**Computed defect formation energy, maximum shift of a host atom and outward shift of the neighbours for a set of point defects in crystals that contain carbon**

The table lists the calculated defect formation energy, maximum shift of a host atom and outward shift of the neighbours of 14 point defects in crystals that contain carbon. All values were obtained with PBEsol in the unnamed plane-wave code.

| crystal | crystal structure | defect | defect formation energy (eV) | max. shift of a host atom (Å) | mean outward shift of neighbours (Å) |
|---|---|---|---|---|---|
| HfSiC2 | R3m | Si vacancy, cell of 27 atoms | 7.07 | 0.54 | 0.446 |
| Si7Ge2SnC6 | Pm | Sn-on-Si antisite (site 7 of 7), cell of 32 atoms | 2.31 | 0.24 | 0.153 |
| ZnCO3 | R-3c | Zn vacancy, cell of 39 atoms | 5.36 | 0.18 | 0.136 |
| HfNbC2 | P4/mmm | Nb vacancy, cell of 31 atoms | 6.45 | 0.13 | 0.094 |
| Hf3Al4C6 | R-3m | Hf vacancy (site 2 of 2), cell of 51 atoms | 9.81 | 0.09 | 0.090 |
| ZrHfCN | P4/mmm | N vacancy, cell of 31 atoms | 3.76 | 0.09 | 0.084 |
| TiNbCN | R3m | N vacancy, cell of 27 atoms | 2.04 | 0.09 | 0.071 |
| TaWC | P3m1 | W vacancy, cell of 26 atoms | 3.52 | 0.09 | 0.055 |
| TaNbVC3 | C2/m | Ta vacancy, cell of 23 atoms | 5.11 | 0.09 | 0.016 |
| Zr3HfCN3 | Pmmm | N-on-C antisite, cell of 32 atoms | -1.78 | 0.01 | 0.011 |
| Ti2CN | R-3m | N-on-C antisite, cell of 28 atoms | -1.95 | 0.01 | 0.005 |
| ZnCdC2O6 | R-3 | O vacancy, cell of 39 atoms | 4.38 | 0.57 | -0.111 |
| GePb4C3 | P-4m2 | C vacancy (site 1 of 2), cell of 31 atoms | -3.25 | 0.57 | -0.218 |
| Si7Ge4C3 | R3m | C vacancy (site 2 of 3), cell of 41 atoms | -0.62 | 1.29 | -1.287 |

Across the table, the defect formation energy mostly increases with the outward shift of the neighbours. The tendency does not hold for the Sn-on-Si antisite in Si7Ge2SnC6 compared with the Ta vacancy in TaNbVC3. Although the outward shift of the neighbours of the Sn-on-Si antisite in Si7Ge2SnC6 is larger, at 0.153 Å against 0.016 Å, its defect formation energy of 2.31 eV is lower than the 5.11 eV of the Ta vacancy in TaNbVC3. The N vacancy in TiNbCN and the O vacancy in ZnCdC2O6 form another exception. Of the two, the N vacancy in TiNbCN has the larger outward shift of the neighbours, 0.071 Å against -0.111 Å, but its defect formation energy of 2.04 eV is lower than the 4.38 eV of the O vacancy in ZnCdC2O6. The energies listed are for neutral defects, taking the pure elements as the source and sink of atoms.